This table covers 16 crystals of three elements. For each of them it gives the net spin moment per atom and degree of spin polarisation near the Fermi level. The values come from RPBE calculations run in Quantum ESPRESSO 7.5. The geometries come from a prior relaxation with PBE.

```
crystal           structure  net moment per atom (μB)  degree of spin polarisation (%)
MnFe3Co2             P4/mmm                     2.072                            26.38
Mn2NCl                 P3m1                     0.836                            37.08
CrAuSe2               P-3m1                     0.766                            41.40
Fe3Co2Ni             P4/mmm                     2.080                            70.29
TiFeO3                  R-3                     0.800                           100.00
Mn2Co3Pt3             P-4m2                     1.546                            18.91
LiRhF6                  R-3                     0.250                            99.98
CrAuTe2               P-3m1                     0.803                            31.89
Mn2ZnCu              P4/mmm                     1.755                            55.74
Mn2Co3Ni3             P-4m2                     1.402                             0.42
Fe3Co2Pt             P4/mmm                     2.049                            55.26
SrRuO3     cubic perovskite                     0.395                             9.27
Co6WMo                P-6m2                     0.199                             8.83
Mn2ZnAu              P4/mmm                     1.912                            41.61
AlCo2Ni               P-6m2                     0.880                            64.65
MnNiP                 P-62m                     0.820                            43.52
```

Sorting the crystals by net spin moment per atom does not put them in any clear order of degree of spin polarisation near the Fermi level.